# Crystals of space group Pmm2 that contain selenium: mean nearest-neighbour distance, formation energy and density

Using VASP 6.6.1 with PBE+D3(BJ), the mean nearest-neighbour distance, formation energy and density of 13 crystals of space group Pmm2 that contain selenium were calculated, and they are listed in the following table.

```
crystal     mean nearest-neighbour distance (Å)  formation energy (eV/atom)  density (g/cm³)
TaW3Te2Se6                                 2.58                      −0.472            9.466
VW3Te2Se6                                  2.55                      −0.449            8.905
TiW3Te2Se6                                 2.57                      −0.511            8.642
ZrW3Se8                                    2.56                      −0.654            8.488
W2SeS3                                     2.43                      −0.845            8.326
TiTaW2Se8                                  2.54                      −0.693            8.300
NbW2MoSe8                                  2.54                      −0.656            8.191
TaWMo2Se8                                  2.54                      −0.671            8.185
ReMo3Se8                                   2.52                      −0.540            7.807
NbWMo2Se8                                  2.54                      −0.686            7.600
ZnPbTeSe                                   2.72                      −0.288            6.825
ZrGe2SnSe8                                 2.59                      −0.365            5.697
AlAgSeO                                    2.17                      −0.754            4.004
```

- As a tendency, the mean nearest-neighbour distance increases with the formation energy, so crystals with a higher formation energy mostly show a larger mean nearest-neighbour distance.
- ReMo3Se8 goes against this tendency: its formation energy is higher than that of TiTaW2Se8 (−0.540 eV/atom against −0.693 eV/atom), yet its mean nearest-neighbour distance is smaller (2.52 Å against 2.54 Å).
- Another exception is found for VW3Te2Se6. With −0.449 eV/atom, its formation energy is higher than the −0.511 eV/atom of TiW3Te2Se6, but its mean nearest-neighbour distance (2.55 Å) is smaller than that of TiW3Te2Se6 (2.57 Å).
- Among these crystals, the mean nearest-neighbour distance is largest for ZnPbTeSe (2.72 Å) and smallest for AlAgSeO (2.17 Å).